# Computed bulk modulus, shear modulus and maximum zone-centre phonon frequency without LO shift for crystals of three elements

The table below lists the bulk modulus, shear modulus and maximum zone-centre phonon frequency without LO shift of 9 crystals of three elements, calculated with MACE-MPA-0 in MACE.

```
crystal            bulk modulus (GPa)  shear modulus (GPa)  max. phonon at Γ, no LO shift (cm⁻¹)
Cu5AgSn2 (Pm)                   96.27                 27.2                                 182.5
HfNiSi2 (Pmn2_1)               154.41                 66.0                                 363.0
Sc3InO (Pm-3m)                  92.91                 60.6                                 361.5
AgPdSn8 (C222)                  49.13                  7.0                                 138.3
MnFe3Co2 (P-3m1)               167.14                 85.8                                 254.9
Co8Ag3Ir3 (P3m1)               183.99                 75.3                                 232.5
SiSnS4 (Fmm2)                   15.88                  9.4                                 473.9
CaZr2Pb2 (P4/nmm)               52.38                 17.0                                 143.5
TaNb3S8 (Cmmm)                  96.02                 45.1                                 371.9
```

Of all entries, SiSnS4 shows the highest maximum zone-centre phonon frequency without LO shift and AgPdSn8 the lowest, with values of 473.9 cm⁻¹ and 138.3 cm⁻¹. The values in the table reveal no clear connection between shear modulus and maximum zone-centre phonon frequency without LO shift.